**Transverse speed of sound, elastic constant C12 and volume per atom across crystals of space group I-4**

Table of transverse speed of sound, elastic constant C12 and volume per atom for 11 crystals of space group I-4. The calculations were done in the unnamed plane-wave code with r2SCAN. The mean atomic mass is not a calculated result. It follows directly from the formula.

| crystal | transverse speed of sound (km/s) | C12 (GPa) | volume per atom (Å³) | mean atomic mass (u) |
|---|---|---|---|---|
| Ga2CdS4 | 2.4 | 29 | 22.852 | 54.3 |
| ZnAlGaSe4 | 2.4 | 30 | 24.211 | 68.3 |
| ZnAlInSe4 | 2.2 | 35 | 25.690 | 74.7 |
| ZnIn2Se4 | 1.9 | 29 | 27.461 | 87.3 |
| MgGaInTe4 | 1.8 | 21 | 34.135 | 102.7 |
| Al5AsN4 | 5.2 | 96 | 12.243 | 26.6 |
| ZrHfTiGeO8 | 2.9 | 191 | 10.542 | 43.2 |
| Ga2CuAgSe4 | 2.1 | 53 | 23.316 | 78.3 |
| ZnCu2SiSe4 | 2.5 | 56 | 21.131 | 67.1 |
| BPO4 | 4.9 | -39 | 10.509 | 17.6 |
| Al5AsP4 | 4.4 | 54 | 20.991 | 33.4 |

Al5AsN4 comes out with the highest transverse speed of sound, 5.2 km/s. The lowest transverse speed of sound belongs to MgGaInTe4, at 1.8 km/s. On the whole, crystals with a higher transverse speed of sound have a lower mean atomic mass, though not every pair follows this. Not every pair follows it. For Al5AsN4 the transverse speed of sound is 5.2 km/s and for BPO4 it is 4.9 km/s, but the mean atomic mass of Al5AsN4 (26.6 u) is higher than that of BPO4 (17.6 u).

Calculations of this kind don't show whether all of these crystals can be made, and some exist only on paper.